Computed minimum direct gap and ionisation energy across films with (11-20) faces

Below are the minimum direct gap and ionisation energy for 7 films with (11-20) faces, calculated with revPBE as implemented in PySCF. The geometries used here come from an earlier relaxation with PBE.

```
crystal            crystal structure    film  minimum direct gap (eV)  ionisation energy (eV)
Cd3SeS2(11-20)                  P3m1   6.4 Å                     1.80                    5.68
GaInAsN(11-20)                  P3m1   3.8 Å                     1.81                    5.25
AlInAsP(11-20)                  P3m1  10.3 Å                     1.43                    5.12
Al2GaSb2As(11-20)               P3m1   4.3 Å                     1.60                    5.07
HgZnTe2(11-20)                   R3m   9.1 Å                     1.26                    5.07
B2PN(11-20)                      R3m   8.7 Å                     1.08                    4.83
B2SbP(11-20)                    P3m1   8.7 Å                     0.73                    4.77
```

As a rough rule in this table, the ionisation energy is higher for crystals whose minimum direct gap is larger, although not every pair follows it. One pair that goes against the trend is GaInAsN(11-20) and Cd3SeS2(11-20). The minimum direct gap is 1.81 eV for GaInAsN(11-20) and 1.80 eV for Cd3SeS2(11-20), while the ionisation energy is 5.25 eV and 5.68 eV, so the ionisation energy of GaInAsN(11-20) is lower despite its larger minimum direct gap. GaInAsN(11-20) has the largest minimum direct gap in the table at 1.81 eV, while B2SbP(11-20) has the smallest at 0.73 eV. The mean minimum direct gap is 1.08 eV over the 3 crystals that contain phosphorus and 1.62 eV over the others.